# Table of mean nearest-neighbour distance and elastic constant C33 for crystals of space group I-4

I used VASP with PBEsol to calculate the mean nearest-neighbour distance and elastic constant C33 of 17 crystals of space group I-4. The table collects the results. Unlike the other columns, the mean atomic mass comes from the formula, not from the calculations.

```
crystal     mean atomic mass (u)  mean nearest-neighbour distance (Å)  C33 (GPa)
MgCdPb2P4                     84                               2.5571       75.3
Zn2AlPN4                      31                               1.7797      288.7
ZnAg2SiS4                     55                               2.2564       86.2
Be2SiSnAs4                    58                               2.3065      120.3
LiAgB2Te4                     81                               2.3892       64.1
ScAl2GaN4                     28                               1.9294      228.9
Al2HgTe4                     109                               2.6631       45.7
Si5SnN8                       27                               1.7568      308.7
Al5As4P                       47                               2.4174      111.7
GaAsS4                        45                               2.2071       42.0
Tl2CdTe4                     147                               2.8418       37.9
AlGaCdTe4                    103                               2.6600       47.4
Zn2InPN4                      42                               1.8174      254.8
Zn2GaPN4                      36                               1.7867      276.1
Li2ZnSiS4                     29                               2.2297       62.5
GaPO4                         27                               1.5893       54.4
In2HgTe4                     134                               2.8124       39.1
```

Of the crystals listed, Si5SnN8 has the highest elastic constant C33 (308.7 GPa) and Tl2CdTe4 the lowest elastic constant C33 (37.9 GPa). Where the mean nearest-neighbour distance is larger, the elastic constant C33 tends to be lower. The tendency does not hold for MgCdPb2P4 and GaAsS4. The mean nearest-neighbour distance of MgCdPb2P4 is larger (2.5571 Å against 2.2071 Å), but its elastic constant C33 (75.3 GPa) is higher than that of GaAsS4 (42.0 GPa). Not all of the crystals here are known to be makeable, and calculations of this kind do not decide it. Some exist only on paper.